**Calculated formation energy, volume per atom and density of states near the Fermi level of crystals of space group P-3m1 that contain silicon**

We calculated the formation energy, volume per atom and density of states near the Fermi level of 8 crystals of space group P-3m1 that contain silicon with PBEsol. The calculations used the unnamed code. The table gives the results.

```json
[
  {"crystal": "Co2PtSi6", "formation energy (eV/atom)": -0.557, "volume per atom (Å³)": 13.56, "DOS within 0.2 eV of the Fermi level (states/eV per atom)": 0.25},
  {"crystal": "Co2IrSi6", "formation energy (eV/atom)": -0.559, "volume per atom (Å³)": 13.37, "DOS within 0.2 eV of the Fermi level (states/eV per atom)": 0.32},
  {"crystal": "YAl2Si2", "formation energy (eV/atom)": -0.406, "volume per atom (Å³)": 19.62, "DOS within 0.2 eV of the Fermi level (states/eV per atom)": 0.32},
  {"crystal": "Co2NiSi6", "formation energy (eV/atom)": -0.568, "volume per atom (Å³)": 12.59, "DOS within 0.2 eV of the Fermi level (states/eV per atom)": 0.23},
  {"crystal": "AlCo2Si2", "formation energy (eV/atom)": -0.617, "volume per atom (Å³)": 12.04, "DOS within 0.2 eV of the Fermi level (states/eV per atom)": 0.29},
  {"crystal": "LaAlSi2", "formation energy (eV/atom)": -0.547, "volume per atom (Å³)": 21.09, "DOS within 0.2 eV of the Fermi level (states/eV per atom)": 0.31},
  {"crystal": "ZrSi2N3", "formation energy (eV/atom)": -0.736, "volume per atom (Å³)": 9.24, "DOS within 0.2 eV of the Fermi level (states/eV per atom)": 0.25},
  {"crystal": "Co2PdSi6", "formation energy (eV/atom)": -0.490, "volume per atom (Å³)": 13.50, "DOS within 0.2 eV of the Fermi level (states/eV per atom)": 0.25}
]
```

Volume per atom and formation energy mostly rise together. A larger volume per atom usually comes with a higher formation energy. Compare Co2PtSi6 with Co2PdSi6. The volume per atom of Co2PtSi6 is larger, at 13.56 Å³ against 13.50 Å³. But its formation energy is lower, at -0.557 eV/atom against -0.490 eV/atom.